# Computed values of mean nearest-neighbour distances for crystals of space group R-3

I used UPET with PET-OMat-S to calculate the mean nearest-neighbour distances of 11 crystals of space group R-3. The table collects the results. The mean atomic mass in the table is not a calculated result. It follows from the formula.

| crystal | mean nearest-neighbour distance (Å) | mean atomic mass (u) |
|---|---|---|
| BaSnF6 | 2.080 | 46 |
| ZnNiC2O6 | 1.462 | 24 |
| MgTiO3 | 1.916 | 24 |
| NaSbO3 | 2.080 | 39 |
| Ta3Nb3Sb2 | 2.735 | 133 |
| AlNiO3 | 1.899 | 27 |
| CoNiC2O6 | 1.461 | 24 |
| NiWF6 | 2.020 | 45 |
| AlCoO3 | 1.875 | 27 |
| Ba2TaPS6 | 2.596 | 68 |
| Ba2LaSbO6 | 2.220 | 63 |

In most pairs of crystals, the one with the larger mean nearest-neighbour distance also has the higher mean atomic mass. One deviation concerns MgTiO3 and AlCoO3: with 1.916 Å against 1.875 Å, MgTiO3 has the larger mean nearest-neighbour distance, yet its mean atomic mass, 24 u, is lower than the 27 u of AlCoO3. No crystal here has a mean nearest-neighbour distance above that of Ta3Nb3Sb2 (2.735 Å) or below that of CoNiC2O6 (1.461 Å).